Calculated values (PBE0@PBE, GPAW 26.7.0) of the band gap and ionisation energy are listed for 10 sheets that contain gallium. Before these calculations, the structures had been relaxed with PBE+D3(BJ).

```
crystal,form,band gap (eV),ionisation energy (eV)
GaTe,"turned 180°, Te over Ga",2.0,5.511
Ga3TeSe2,2 layers,2.5,5.900
Ga4TeSe2S,2 layers,2.7,6.003
GaSBr,single layer,3.0,7.322
Ga5In3Se8,single layer,3.2,6.624
GaS,2 layers,3.5,6.819
GaSe,single layer,3.5,6.667
GaTeCl,3 layers,3.6,7.317
Ga2SeS,single layer,3.8,6.879
AlGaCl6,2 layers,6.0,9.251
```

Ionisation energy and band gap mostly rise together: a higher ionisation energy usually means a larger band gap. GaSBr and GaS go against this. GaSBr has the higher ionisation energy (7.322 eV against 6.819 eV), yet its band gap is smaller: 3.0 eV against 3.5 eV.